### Films with (11-20) faces: calculated band gap and electron affinity

The table below lists the band gap and electron affinity of 14 films with (11-20) faces, all calculated with LAK in VASP 6.6.1. All structures were first relaxed with r2SCAN and then used as they were.

| crystal | crystal structure | film | band gap (eV) | electron affinity (eV) |
|---|---|---|---|---|
| Cs2PtC2(11-20) | P-3m1 | 5.8 Å | 0.6 | 0.41 |
| Cs3BrCl2(11-20) | P-3m1 | 9.9 Å | 4.4 | 1.15 |
| KBiS2(11-20) | R-3m | 8.2 Å | 2.4 | 2.17 |
| CaGaGeH(11-20) | P3m1 | 4.2 Å | 0.8 | 3.40 |
| MgBe2As2(11-20) | P-3m1 | 7.5 Å | 1.5 | 3.46 |
| NaInSe2(11-20) | R-3m | 9.9 Å | 1.7 | 3.56 |
| ZnHgTeSe(11-20) | P3m1 | 6.5 Å | 1.7 | 4.01 |
| Al5As3P2(11-20) | R3m | 7.9 Å | 1.8 | 4.02 |
| CdS(11-20) | wurtzite | 8.3 Å | 2.5 | 4.03 |
| NaCrS2(11-20) | R-3m | 7.1 Å | 0.7 | 4.03 |
| ZnHgSe2(11-20) | P3m1 | 8.3 Å | 1.7 | 4.22 |
| AlSb(11-20) | wurtzite | 6.5 Å | 0.9 | 4.32 |
| GaBP2(11-20) | R3m | 7.1 Å | 1.2 | 4.50 |
| Al2GaIn2P5(11-20) | R3m | 6.0 Å | 1.1 | 4.68 |

The electron affinity does not follow the band gap in any recognisable way across this set. In this set, no crystal exceeds Cs3BrCl2(11-20) in band gap (4.4 eV), and none falls below Cs2PtC2(11-20) (0.6 eV).